# Calculated band gap and surface energy of films that contain antimony

For 10 films that contain antimony, the table gives band gap and surface energy. The values come from LDA calculations that I run in VASP.

```json
[
  {"crystal": "Ni3Sn2Sb2(110)", "crystal structure": "C2/m", "film": "11.3 Å", "band gap (eV)": 0.00, "surface energy (J/m²)": 1.1},
  {"crystal": "RhSb3(110)", "crystal structure": "Im-3", "film": "9.8 Å", "band gap (eV)": 0.00, "surface energy (J/m²)": 1.2},
  {"crystal": "MnNi2Sb(110)", "crystal structure": "Heusler", "film": "4.2 Å", "band gap (eV)": 0.00, "surface energy (J/m²)": 1.4},
  {"crystal": "InSb(010)", "crystal structure": "Pmmn", "film": "17.5 Å", "band gap (eV)": 0.00, "surface energy (J/m²)": 0.5},
  {"crystal": "Ga3Sb2As(100)", "crystal structure": "I-4m2", "film": "6.3 Å", "band gap (eV)": 0.00, "surface energy (J/m²)": 0.7},
  {"crystal": "LaAuSb2(100)", "crystal structure": "P4/nmm", "film": "8.8 Å", "band gap (eV)": 0.00, "surface energy (J/m²)": 1.0},
  {"crystal": "Al2InSb2As(100)", "crystal structure": "I-4m2", "film": "8.6 Å", "band gap (eV)": 0.56, "surface energy (J/m²)": 0.6},
  {"crystal": "In5SbAs2P2(100)", "crystal structure": "I-4m2", "film": "8.6 Å", "band gap (eV)": 0.67, "surface energy (J/m²)": 0.6},
  {"crystal": "Sb4Te3S3(010)", "crystal structure": "C2/m", "film": "8.2 Å", "band gap (eV)": 0.77, "surface energy (J/m²)": 0.4},
  {"crystal": "GaInSbAs(11-20)", "crystal structure": "P3m1", "film": "8.5 Å", "band gap (eV)": 0.95, "surface energy (J/m²)": 0.4}
]
```

Crystals with a larger band gap mostly have a lower surface energy, though not without exception. Against this tendency, Al2InSb2As(100) has a larger band gap than InSb(010) (0.56 eV against 0.00 eV) and yet a higher surface energy (0.6 J/m² against 0.5 J/m²). Averaged over the crystals that contain indium, 4 in all, the surface energy is 0.5 J/m². For the rest it is 1.0 J/m².